The table lists the electron affinity, band gap and ionisation energy of 14 sheets that contain tin. All values were calculated with LAK in VASP. The crystal structures were relaxed beforehand with PBEsol.

```
crystal      electron affinity (eV)  band gap (eV)  ionisation energy (eV)
Zr2Sn2Se5S3                   6.042          0.371                     6.4
PtSnTeSeS2                    4.544          0.580                     5.1
GeSnSe4                       5.322          0.724                     6.0
Hf3SnS8                       6.079          0.871                     7.0
ZrSnS4                        6.113          0.901                     7.0
GeSnSe2S2                     5.442          0.924                     6.4
Hf2SnSe3S3                    5.213          1.082                     6.3
PtSnSe2S2                     4.657          1.141                     5.8
ZrTiSn2S8                     5.652          1.393                     7.0
Sn2SeS                        2.808          1.435                     4.2
SnPHSe3                       3.741          1.685                     5.4
HfSnN2Cl2                     5.161          2.205                     7.4
SnPHS3                        3.491          2.479                     6.0
SnPHO3                        1.776          4.426                     6.2
```

Compare the electron affinity with the band gap. Where the electron affinity is larger, the band gap tends to be smaller. Compare ZrTiSn2S8 with PtSnTeSeS2. ZrTiSn2S8 has an electron affinity of 5.652 eV, PtSnTeSeS2 one of 4.544 eV. Still, ZrTiSn2S8 has a larger band gap, with 1.393 eV against 0.580 eV. The band gap ranges from 0.371 eV for Zr2Sn2Se5S3 to 4.426 eV for SnPHO3. Take the 3 crystals that contain phosphorus. Their band gaps average 2.863 eV. The remaining crystals average 1.057 eV.